### Computed Debye temperature, shear modulus and band gap of crystals that contain sulfur

Below are the Debye temperature, shear modulus and band gap of 13 crystals that contain sulfur. None of these numbers are measured. They come from r2SCAN calculations done in VASP 6.6.1.

| crystal | structure | elastic Debye temperature (K) | shear modulus (GPa) | band gap (eV) |
|---|---|---|---|---|
| Mg3Be2Se4S | I-4m2 | 332.16 | 26 | 3.4 |
| ZnS | zinc blende | 356.45 | 34 | 2.7 |
| Mg5Se4S | Immm | 428.13 | 49 | 2.5 |
| Ga4Si2SeS | I-4 | 362.17 | 39 | 1.5 |
| Cd4SeS3 | P-43m | 206.81 | 17 | 1.4 |
| InCdPS | R3m | 265.74 | 26 | 1.1 |
| Ca3SiS | Imma | 317.41 | 18 | 0.9 |
| CdHgS2 | P-4m2 | 183.17 | 16 | 0.6 |
| Cd2TeS | R3m | 182.45 | 15 | 0.5 |
| CdHgSeS | Pmm2 | 168.92 | 15 | 0.3 |
| Pt4SeS3 | Pm-3m | 240.51 | 40 | 0.0 |
| ScS | rock salt | 509.94 | 58 | 0.0 |
| Ge2TeS | P4/mmm | 329.67 | 45 | 0.0 |

In most cases, a crystal whose Debye temperature is higher also has a shear modulus that is higher. Mg3Be2Se4S and Pt4SeS3 are a case where the trend breaks. Although Mg3Be2Se4S has the higher Debye temperature, at 332.16 K versus 240.51 K, its shear modulus is lower, at 26 GPa versus 40 GPa. Another exception shows up when ZnS is compared with Ge2TeS. The Debye temperature of ZnS is higher, 356.45 K against 329.67 K, yet its shear modulus is lower: 34 GPa for ZnS and 45 GPa for Ge2TeS. Compare Mg3Be2Se4S with Ge2TeS: the Debye temperature is 332.16 K versus 329.67 K, nearly equal, but the shear modulus is 26 GPa versus 45 GPa. Splitting the table helps here: the 5 crystals that contain cadmium average 201.42 K in Debye temperature, the others 359.56 K. The Debye temperature is highest for ScS, with 509.94 K, and lowest for CdHgSeS, with 168.92 K.